This table gives calculated values of mean nearest-neighbour distance and density for 10 crystals of space group Imm2. The calculations were done with PET-OMAD-S+D3(BJ) in UPET. Unlike the other columns, the mean atomic mass is simply worked out from the formula of each crystal.

```
crystal,mean nearest-neighbour distance (Å),density (g/cm³),mean atomic mass (u)
ZnCd2Se3,2.48,5.78,87.85
Al2GaSb2As,2.50,4.72,73.69
AlGa2As3,2.43,4.90,65.20
Zn3Se2S,2.34,5.19,64.36
ZrHfGa2P4F2,2.31,5.19,57.11
Al3SbAsP,2.44,3.68,51.43
Al2GaP3,2.34,3.02,36.10
Al4GaP5,2.34,2.78,33.25
GaB3N4,1.50,3.17,19.77
AlB2N3,1.61,3.50,15.10
```

Of the crystals in the table, ZnCd2Se3 has the highest density, at 5.78 g/cm³, and Al4GaP5 has the lowest, at 2.78 g/cm³. There is a tendency here: the higher the density, the higher the mean atomic mass. It does not hold for every pair. Compare ZrHfGa2P4F2 with Al2GaSb2As. Although ZrHfGa2P4F2 has the higher density of the two (5.19 g/cm³ and 4.72 g/cm³), its mean atomic mass of 57.11 u is lower than the 73.69 u of Al2GaSb2As. You might expect the heavier atoms of Al2GaSb2As to make it denser than ZrHfGa2P4F2. It is less dense, however, because its volume per atom is larger (25.950 Å³ against 18.270 Å³). Density is mean atomic mass over volume per atom, so the larger volume wins.